# Calculated surface energy and work function for films that contain silicon

For 14 films that contain silicon, the surface energy and work function given below were calculated with PBEsol using GPAW.

| crystal | crystal structure | film | surface energy (J/m²) | work function (eV) |
|---|---|---|---|---|
| Si3GeC2(010) | Cc | 15.1 Å | 1.475 | 4.89 |
| Si4GeC(11-20) | P3m1 | 7.2 Å | 0.926 | 4.83 |
| MoSi2(100) | I4/mmm | 6.4 Å | 2.957 | 4.75 |
| Si3PbC4(11-20) | P3m1 | 4.8 Å | 1.960 | 4.70 |
| Ni2SiGe(100) | P2_1 | 9.2 Å | 0.766 | 4.68 |
| MnSiSb2(11-20) | P3m1 | 4.0 Å | 0.587 | 4.65 |
| TiMoSi2(100) | Pmn2_1 | 5.9 Å | 2.167 | 4.49 |
| TiMoSi3Ge(100) | C2 | 8.3 Å | 1.967 | 4.44 |
| YTaBe2Si2(11-20) | P-3m1 | 3.7 Å | 2.134 | 4.25 |
| TiTa2Si6(001) | C222 | 13.1 Å | 2.628 | 4.19 |
| NbWSi4(010) | P2_1/m | 9.1 Å | 2.370 | 4.17 |
| Mg2PtSi(10-10) | P6_3/mmc | 7.4 Å | 1.547 | 3.70 |
| SrAl2Si2(10-11) | P-3m1 | 6.5 Å | 0.673 | 3.59 |
| Ba2SrSi6(11-20) | P-3m1 | 6.0 Å | 0.686 | 3.47 |

Among these crystals, Ba2SrSi6(11-20) has the smallest work function, 3.47 eV, while that of Si3GeC2(010) is largest, 4.89 eV. Knowing the work function of a crystal in this table says little about its surface energy. With work functions of 4.70 eV and 4.65 eV, Si3PbC4(11-20) and MnSiSb2(11-20) are almost equal in this respect. Their surface energies, 1.960 J/m² and 0.587 J/m², are not. Averaged over the 3 crystals that contain carbon, the work function is 4.81 eV. For the remaining crystals the mean is 4.22 eV.